Here we have 6 point defects in crystals that contain selenium. Their distance to the site's neighbours and maximum atomic spin moment were computed with PBE+D3(BJ), using GPAW.

\begin{tabular}{lrrrr}
\hline
crystal & crystal structure & defect & mean distance to neighbours (Å) & max. spin moment of an atom (μB) \\
\hline
VSbSe4 & P-6m2 & Ti-doped, cell of 24 atoms & 2.578 & 1.026 \\
TaWSe2S2 & P3m1 & V-doped, cell of 24 atoms & 2.455 & 0.977 \\
VMoSeS3 & P3m1 & Ga-doped, cell of 24 atoms & 2.515 & 0.540 \\
WMoSe4 & C2/m & Sb-doped, cell of 24 atoms & 2.676 & 0.256 \\
WMoSe3S & P3m1 & Sb-doped, cell of 24 atoms & 2.748 & 0.219 \\
TiSn2Se6 & P-3m1 & In-doped, cell of 36 atoms & 2.719 & 0.054 \\
\hline
\end{tabular}

At one end of the distance to the site's neighbours range we find Sb-doped WMoSe3S with 2.748 Å, and at the other end V-doped TaWSe2S2 with 2.455 Å. If you compare crystals two at a time, the one with the larger distance to the site's neighbours mostly has the smaller maximum atomic spin moment. The tendency does not hold for Ti-doped VSbSe4 compared with V-doped TaWSe2S2. Although the distance to the site's neighbours of Ti-doped VSbSe4 is larger, at 2.578 Å against 2.455 Å, its maximum atomic spin moment of 1.026 μB is larger than the 0.977 μB of V-doped TaWSe2S2.